The table collects the calculated effective hole mass and shear modulus of 16 crystals that contain gallium, obtained with r2SCAN as implemented in VASP. No calculation is required for the mean atomic mass, which is determined by the formula.

| crystal | structure | mean atomic mass (u) | hole mass (mₑ) | shear modulus (GPa) |
|---|---|---|---|---|
| GaInCdSiAs4 | I-4 | 78 | 0.12 | 36.4 |
| Ga2InAs2P | Imm2 | 73 | 0.15 | 42.7 |
| AlGa2Cd3As3Se3 | Cm | 80 | 0.17 | 28.5 |
| Ga3AsP2 | Imm2 | 58 | 0.20 | 53.9 |
| AlGa2As2P | Imm2 | 58 | 0.21 | 49.4 |
| Al3GaSb3As | Pm | 74 | 0.21 | 34.7 |
| Ga2InP3 | P3m1 | 58 | 0.23 | 47.9 |
| Al3GaSbAs3 | Pm | 62 | 0.25 | 40.5 |
| Al3GaFe2 | C2 | 44 | 0.28 | 96.0 |
| Sc3GaN4 | C2/m | 33 | 0.47 | 136.1 |
| AlGa2N3 | P3m1 | 35 | 0.49 | 118.4 |
| AlGaInN3 | P6_3mc | 42 | 0.53 | 89.3 |
| GaBiSO6 | P312 | 45 | 0.61 | 76.5 |
| GaB3N4 | P-43m | 20 | 0.64 | 246.1 |
| Mg2AlGa3O8 | R-3m | 29 | 1.43 | 90.7 |
| CsGaS2 | C2/c | 67 | 2.17 | 8.2 |

An inverse relation between mean atomic mass and shear modulus is seen: the crystals with a higher mean atomic mass mostly show a lower shear modulus. The tendency does not hold for GaInCdSiAs4 and CsGaS2. With a mean atomic mass of 78 u, GaInCdSiAs4 exceeds CsGaS2 (67 u), but its shear modulus, 36.4 GPa, is higher than that of CsGaS2, 8.2 GPa. Averaged over the 4 crystals that contain nitrogen, the shear modulus is 147.5 GPa. For the other crystals, the average is 50.5 GPa.